Computed surface energy and mean nearest-neighbour distance for films that contain titanium

Below are 13 films that contain titanium with their surface energy and mean nearest-neighbour distance, each calculated with PET-OMat-S using UPET.

| crystal | crystal structure | film | surface energy (J/m²) | mean nearest-neighbour distance (Å) |
|---|---|---|---|---|
| RbTiPBr2(11-20) | P-6m2 | 4.2 Å | 0.1 | 2.570 |
| TiCrSb2(11-20) | P-3m1 | 4.0 Å | 0.8 | 2.697 |
| TiCrO4(100) | Pmn2_1 | 7.3 Å | 1.0 | 1.809 |
| MgTiIn2N4(11-20) | P-6m2 | 7.0 Å | 1.2 | 2.026 |
| TiAgGe(10-10) | P-62m | 5.8 Å | 1.3 | 2.623 |
| TiTaC2(110) | P4/mmm | 13.3 Å | 1.4 | 2.151 |
| HfTiCN(110) | P4/mmm | 6.6 Å | 1.4 | 2.177 |
| HfTiN2(10-10) | P-3m1 | 10.5 Å | 1.5 | 2.148 |
| TiAl2Ni3(11-20) | P-3m1 | 6.1 Å | 1.6 | 2.463 |
| Ti2Si3Ge(100) | C2 | 6.4 Å | 1.7 | 2.566 |
| TiTa(010) | Cmmm | 9.2 Å | 1.8 | 2.732 |
| HfTiSi4(110) | F222 | 6.3 Å | 2.0 | 2.504 |
| TiW4(100) | C2/m | 12.9 Å | 3.3 | 2.639 |

Of all the crystals listed, TiTa(010) has the largest mean nearest-neighbour distance (2.732 Å) and TiCrO4(100) the smallest (1.809 Å). Sorting the crystals by mean nearest-neighbour distance does not put them in any recognizable order of surface energy.